Crystals of space group C222 and their calculated band gaps

The table below lists the band gaps of 8 crystals of space group C222, which we calculate with LDA in Quantum ESPRESSO. The mean atomic mass is given by the formula and is not a calculated result.

\begin{tabular}{lrr}
\hline
crystal & mean atomic mass (u) & band gap (eV) \\
\hline
CdHg2Te3 & 149 & 0.0 \\
CdHg2Se3 & 125 & 0.0 \\
CdHg2S3 & 102 & 0.0 \\
WMo2Si6 & 60 & 0.0 \\
Ge2SnO6 & 40 & 2.6 \\
HfTi3O8 & 38 & 2.3 \\
HfSi2O6 & 37 & 4.8 \\
Si2SnO6 & 30 & 3.3 \\
\hline
\end{tabular}

Averaged over the 4 crystals that contain oxygen, the band gap is 3.2 eV, compared with 0.0 eV for the rest. Crystals with a larger band gap tend to have a lower mean atomic mass, though the relation is not strict. The tendency does not hold for Ge2SnO6 and HfTi3O8. With 2.6 eV against 2.3 eV, Ge2SnO6 has the larger band gap, yet its mean atomic mass is higher: 40 u against 38 u.